For 10 films with (0001) faces, the surface energy and work function were calculated with PBE in GPAW. The results are listed in the table below.

| crystal | crystal structure | film | surface energy (J/m²) | work function (eV) |
|---|---|---|---|---|
| K(0001) | hcp | 15.6 Å | 0.107 | 2.41 |
| Pb(0001) | hcp | 11.9 Å | 0.229 | 3.77 |
| Sn3Bi2(0001) | P-3m1 | 14.0 Å | 0.232 | 3.81 |
| Fe2Ni(0001) | P-3m1 | 4.9 Å | 2.114 | 4.11 |
| WSn2(0001) | P6_222 | 10.0 Å | 0.872 | 4.20 |
| Ag(0001) | hcp | 12.1 Å | 0.762 | 4.43 |
| Ru3Re(0001) | P6_3/mmc | 8.7 Å | 2.747 | 4.93 |
| Te(0001) | P3_121 | 17.9 Å | 0.409 | 4.98 |
| TaCo3(0001) | R-3m | 16.7 Å | 2.731 | 4.99 |
| Rh3Mo(0001) | P6_3/mmc | 8.7 Å | 2.326 | 5.10 |

The work function is largest for Rh3Mo(0001) (5.10 eV) and smallest for K(0001) (2.41 eV). Crystals with a larger work function tend to have a higher surface energy. Compare Te(0001) (work function 4.98 eV, surface energy 0.409 J/m²) with Fe2Ni(0001) (work function 4.11 eV, surface energy 2.114 J/m²). The work function is larger for Te(0001), but the surface energy is lower, contrary to the tendency. Similar work functions do not imply similar surface energies. Te(0001) has a work function of 4.98 eV and TaCo3(0001) one of 4.99 eV, yet their surface energies are 0.409 J/m² and 2.731 J/m².